Calculated electron affinity and minimum direct gap of films with (11-20) faces that contain arsenic

The following values of electron affinity and minimum direct gap were calculated for 19 films with (11-20) faces that contain arsenic with LDA, using CP2K. Structural relaxation preceded these calculations and was carried out with PBE.

| crystal | crystal structure | film | electron affinity (eV) | minimum direct gap (eV) |
|---|---|---|---|---|
| AlBSbAs(11-20) | R3m | 3.9 Å | 4.2 | 1.15 |
| Al2Ga3Sb3As2(11-20) | R3m | 6.4 Å | 4.8 | 0.29 |
| Al5SbAs3P(11-20) | R3m | 8.2 Å | 4.3 | 1.27 |
| Al2Ga2AsP3(11-20) | R3m | 5.9 Å | 5.2 | 0.46 |
| Al2AsP(11-20) | R3m | 4.0 Å | 3.9 | 2.16 |
| Ga5As4P(11-20) | R3m | 6.0 Å | 4.9 | 0.59 |
| CdSiAs2(11-20) | R3m | 4.2 Å | 4.5 | 1.07 |
| Ga5As2P3(11-20) | R3m | 4.0 Å | 3.9 | 1.88 |
| GaInAs2(11-20) | P3m1 | 4.2 Å | 3.8 | 1.70 |
| In3AsP2(11-20) | P3m1 | 6.4 Å | 4.7 | 0.84 |
| Al3SbAsP(11-20) | P3m1 | 4.1 Å | 3.9 | 1.95 |
| In5Sb2As2P(11-20) | R3m | 8.9 Å | 4.2 | 0.71 |
| AlIn2AsP2(11-20) | P3m1 | 6.2 Å | 4.8 | 0.66 |
| In5As4N(11-20) | R3m | 8.5 Å | 4.6 | 0.56 |
| Al3Ga2As5(11-20) | R3m | 8.1 Å | 4.2 | 1.48 |
| Al4GaSb2As3(11-20) | R3m | 4.2 Å | 3.8 | 1.73 |
| Al2GaIn2As5(11-20) | R3m | 6.3 Å | 4.8 | 0.59 |
| Al4GaAs5(11-20) | R3m | 8.1 Å | 4.2 | 1.46 |
| Al2In3As2P3(11-20) | R3m | 8.3 Å | 4.1 | 1.30 |

Where the electron affinity is larger, the minimum direct gap is usually smaller. AlIn2AsP2(11-20) and In5As4N(11-20) run against this tendency: AlIn2AsP2(11-20) has the larger electron affinity (4.8 eV against 4.6 eV), yet its minimum direct gap is larger (0.66 eV against 0.56 eV). Of the crystals listed, Al2AsP(11-20) has the largest minimum direct gap (2.16 eV) and Al2Ga3Sb3As2(11-20) the smallest minimum direct gap (0.29 eV).